Here 19 crystals that contain tin are compared by their volume per atom and density, each value calculated with PBEsol as implemented in VASP.

| crystal | volume per atom (Å³) | density (g/cm³) |
|---|---|---|
| Cs2SnPbCl6 (P4/m) | 33.742 | 3.96 |
| CaMgSnPBr3 (Pmmm) | 26.966 | 3.99 |
| Ca2NbSnO6 (Pmm2) | 13.261 | 4.86 |
| GeSnTeS (P4mm) | 26.193 | 5.56 |
| ZrSiGeSnO8 (P-1) | 10.411 | 5.83 |
| Ge3SnSe4 (Pm) | 23.100 | 5.86 |
| Y3Sn6N11 (P4bm) | 15.967 | 5.89 |
| SiGe5Sn3C9 (P31m) | 13.038 | 6.05 |
| CdSnPbS3 (P3m1) | 23.007 | 6.43 |
| Ba3SrSn2O8 (Cm) | 15.886 | 6.46 |
| GeSn2Te3 (P-3m1) | 29.267 | 6.55 |
| GeSn2N4 (I-42d) | 12.755 | 6.81 |
| HgSnPb2Te3Se (Pm) | 30.928 | 8.02 |
| InCo4Sn2Sb (I4/mmm) | 16.637 | 8.85 |
| Cu5Sn (R32) | 12.991 | 9.30 |
| CoNi6Sn (P4/mmm) | 11.431 | 9.62 |
| InCu2Au2Sn (I4mm) | 17.526 | 11.92 |
| Ag2AuSn (Pmmn) | 18.256 | 12.08 |
| Zn3Pt3Sn2 (P-6m2) | 16.522 | 12.80 |

The density ranges from 3.96 g/cm³ for Cs2SnPbCl6 up to 12.80 g/cm³ for Zn3Pt3Sn2. If the crystals are sorted by density, the volume per atom column does not follow in any clear way.

The relation we use is simple: density is mean atomic mass divided by volume per atom, and for masses in u and volumes in Å³ the result is multiplied by 1.6605 to give g/cm³. Both Ba3SrSn2O8 and GeSn2Te3 have close values of density (6.46 g/cm³ and 6.55 g/cm³), yet Ba3SrSn2O8 has a volume per atom of 15.886 Å³ and GeSn2Te3 one of 29.267 Å³.